## Calculated band gaps of crystals that contain selenium

We calculate the band gaps of 11 crystals that contain selenium with HSE06, using VASP, and collect the values in the table below. A relaxation with LDA precedes these calculations and supplies the crystal structures. Unlike the other columns, the mean atomic mass requires no calculation beyond the formula.

| crystal | structure | band gap (eV) | mean atomic mass (u) |
|---|---|---|---|
| Bi2Se3 | Pnma | 1.397 | 130.97 |
| ZnSe | zinc blende | 2.700 | 72.18 |
| ZnCd3Se4 | P-43m | 1.880 | 89.81 |
| Cs4WSeO6 | P3 | 3.700 | 74.20 |
| ZnCdSe2 | P-4m2 | 2.037 | 83.93 |
| Hg4SeS3 | P3m1 | 0.254 | 122.19 |
| MgZn3Cd2Se6 | P31m | 2.336 | 76.59 |
| AlTlSe2 | I4/mcm | 0.801 | 97.33 |
| InTlSe2 | I4/mcm | 0.829 | 119.29 |
| BeSe | zinc blende | 3.430 | 43.99 |
| HgSe | zinc blende | 0.000 | 139.78 |

The band gap ranges from 0.000 eV for HgSe to 3.700 eV for Cs4WSeO6. Where the band gap is larger, the mean atomic mass is mostly lower. Bi2Se3 departs from this tendency: its band gap is larger than that of AlTlSe2 (1.397 eV against 0.801 eV), yet its mean atomic mass is higher (130.97 u against 97.33 u).